Minimum direct gaps of crystals of two elements

B3LYP calculations in PySCF give the minimum direct gaps of the 14 crystals of two elements listed here. The structures were relaxed beforehand with r2SCAN. Mean atomic masses are taken from the formulas, not from the calculations.

```json
[
  {"crystal": "Si5Sn", "structure": "I-4m2", "minimum direct gap (eV)": 1.60, "mean atomic mass (u)": 43.2},
  {"crystal": "SiC", "structure": "zinc blende", "minimum direct gap (eV)": 6.43, "mean atomic mass (u)": 20.0},
  {"crystal": "SiSn", "structure": "wurtzite", "minimum direct gap (eV)": 1.34, "mean atomic mass (u)": 73.4},
  {"crystal": "HgTe", "structure": "zinc blende", "minimum direct gap (eV)": 0.51, "mean atomic mass (u)": 164.1},
  {"crystal": "SrO", "structure": "rock salt", "minimum direct gap (eV)": 5.44, "mean atomic mass (u)": 51.8},
  {"crystal": "HgS", "structure": "zinc blende", "minimum direct gap (eV)": 0.54, "mean atomic mass (u)": 116.3},
  {"crystal": "SiSn", "structure": "zinc blende", "minimum direct gap (eV)": 1.91, "mean atomic mass (u)": 73.4},
  {"crystal": "AlP", "structure": "zinc blende", "minimum direct gap (eV)": 4.74, "mean atomic mass (u)": 29.0},
  {"crystal": "AlAs", "structure": "zinc blende", "minimum direct gap (eV)": 3.45, "mean atomic mass (u)": 51.0},
  {"crystal": "GaP", "structure": "zinc blende", "minimum direct gap (eV)": 2.98, "mean atomic mass (u)": 50.3},
  {"crystal": "Si3Ge", "structure": "P3m1", "minimum direct gap (eV)": 2.26, "mean atomic mass (u)": 39.2},
  {"crystal": "SiSn", "structure": "P3m1", "minimum direct gap (eV)": 1.33, "mean atomic mass (u)": 73.4},
  {"crystal": "SiGe", "structure": "zinc blende", "minimum direct gap (eV)": 3.10, "mean atomic mass (u)": 50.4},
  {"crystal": "Si5Sn3", "structure": "Pm", "minimum direct gap (eV)": 1.49, "mean atomic mass (u)": 62.1}
]
```

At 6.43 eV, the minimum direct gap of SiC is the largest in the table. At 0.51 eV, that of HgTe is the smallest. In most cases, the crystals with the larger minimum direct gap have the lower mean atomic mass. Exceptions exist. For SrO, the minimum direct gap is 5.44 eV and the mean atomic mass 51.8 u, for Si3Ge they are 2.26 eV and 39.2 u, so the minimum direct gap of SrO is larger while its mean atomic mass is higher. One more counterexample is given by AlAs and Si5Sn. The minimum direct gap of AlAs, 3.45 eV, is larger than the 1.60 eV of Si5Sn, yet the mean atomic mass of AlAs, 51.0 u, is higher than the 43.2 u of Si5Sn. Averaged over the 5 crystals that contain tin, the minimum direct gap is 1.53 eV, against 3.27 eV for the others.